The table below contains 6 crystals of space group R3 that contain selenium, together with their minimum direct gap, mean nearest-neighbour distance and lattice parameter c as calculated in Quantum ESPRESSO with PBEsol.

```
crystal     minimum direct gap (eV)  mean nearest-neighbour distance (Å)    c (Å)
ZnCd5Se6                       0.57                                2.554  20.8364
Mg2SiGeSe6                     0.48                                2.470  17.9096
ScAl2InSe6                     1.33                                2.573  17.7369
ScAlGa2Se6                     0.84                                2.534  17.5750
Al3GaSe6                       0.77                                2.518  17.3331
Li2ZrSeO6                      2.64                                1.862  13.4039
```

The lattice parameter c broadly runs against the minimum direct gap: where the minimum direct gap is larger, the lattice parameter c is mostly smaller. An exception is found in ScAl2InSe6 and Al3GaSe6: although the minimum direct gap of ScAl2InSe6 is larger (1.33 eV against 0.77 eV), its lattice parameter c is larger than that of Al3GaSe6 (17.7369 Å against 17.3331 Å).